**Computed net spin moment per atom and mean nearest-neighbour distance: crystals of three elements**

Using the unnamed code with PBEsol, we computed net spin moment per atom and mean nearest-neighbour distance for 6 crystals of three elements. The values follow.

| crystal | net moment per atom (μB) | mean nearest-neighbour distance (Å) |
|---|---|---|
| MnIr3Si4 (R3) | 0.240 | 2.434 |
| Ni2Pt7Ir (Cm) | 0.217 | 2.630 |
| FeCo2Si (Heusler) | 1.307 | 2.402 |
| Ca2Mn2O5 (Pbam) | 0.889 | 1.999 |
| FeSbO4 (Cmmm) | 0.000 | 1.994 |
| Li2MnN2 (P-3m1) | 0.600 | 1.934 |

With 1.307 μB, FeCo2Si tops the table in net spin moment per atom. At the bottom is FeSbO4, with 0.000 μB. Here the mean nearest-neighbour distance and the net spin moment per atom are not clearly related. Although Ca2Mn2O5 and FeSbO4 nearly match in mean nearest-neighbour distance (1.999 Å against 1.994 Å), their net spin moments per atom are clearly apart, 0.889 μB against 0.000 μB.